Sheets that contain oxygen: electron affinity and band gap

This brief covers 9 sheets that contain oxygen. For each, it gives electron affinity and band gap. The values come from PBE+D3(BJ) calculations run in GPAW 26.7.0.

```
crystal           form  electron affinity (eV)  band gap (eV)
MgH2O2        3 layers                    1.04            3.4
YIO           2 layers                    2.76            3.5
ZrHfO4    single layer                    3.37            4.5
TeO2          2 layers                    3.56            2.3
Sb2Te2O   single layer                    3.75            0.8
Hg2SiO4   single layer                    3.82            2.8
V2WMoO10  single layer                    5.46            0.3
Ge2CO2        5 layers                    5.99            1.4
NiO2      single layer                    6.81            1.3
```

The largest band gap belongs to ZrHfO4, at 4.5 eV. The smallest belongs to V2WMoO10, at 0.3 eV. Sorting by electron affinity roughly reverses the order by band gap. The crystals with a larger electron affinity mostly show a smaller band gap. The trend fails for ZrHfO4 and MgH2O2. By electron affinity, ZrHfO4 is ahead: 3.37 eV against 1.04 eV. By band gap, the result is larger for ZrHfO4: 4.5 eV against 3.4 eV.